Below are the calculated minimum direct gap and ionisation energy of 17 films with (110) faces. All values were obtained with HSE06@PBE in GPAW. The geometries used here had been relaxed with r2SCAN.

```
crystal	crystal structure	film	minimum direct gap (eV)	ionisation energy (eV)
ZnSe(110)	zinc blende	8.0 Å	2.87	6.38
Nb2O5(110)	C2/m	3.7 Å	4.62	7.95
ZrSeS(110)	Imma	10.7 Å	1.59	6.27
ZnO(110)	zinc blende	8.0 Å	2.88	7.39
NbRuSb(110)	half-Heusler	8.7 Å	0.61	4.43
MgSe(110)	zinc blende	10.5 Å	3.68	6.77
Cd2TeSe(110)	Pmn2_1	8.0 Å	1.74	5.91
Pb2TeSe(110)	P4mm	12.7 Å	1.22	4.78
RbNaF2(110)	P4/mmm	5.3 Å	6.32	7.16
CdSe(110)	zinc blende	8.8 Å	2.11	6.27
GaAs(110)	zinc blende	16.0 Å	1.55	5.25
LiCl(110)	rock salt	19.7 Å	6.40	7.70
Rb2ICl(110)	P4/mmm	11.7 Å	4.53	5.87
Al2AsP(110)	Pmn2_1	6.8 Å	2.63	6.02
LiGaSe2(110)	I-42d	10.4 Å	3.32	6.64
Zn2CdS3(110)	Cmc2_1	11.7 Å	3.18	6.79
C(110)	diamond	3.8 Å, H-capped	3.58	4.48
```

Where the ionisation energy is higher, the minimum direct gap is usually larger as well. The tendency does not hold for ZrSeS(110) and C(110). Although ZrSeS(110) has the higher ionisation energy, 6.27 eV compared with 4.48 eV, its minimum direct gap of 1.59 eV is smaller than the 3.58 eV of C(110). Nb2O5(110) shows the highest ionisation energy, 7.95 eV, while NbRuSb(110) shows the lowest ionisation energy, 4.43 eV. The ionisation energy of NbRuSb(110) (4.43 eV) is close to that of C(110) (4.48 eV), whereas the minimum direct gap differs markedly, at 0.61 eV and 3.58 eV.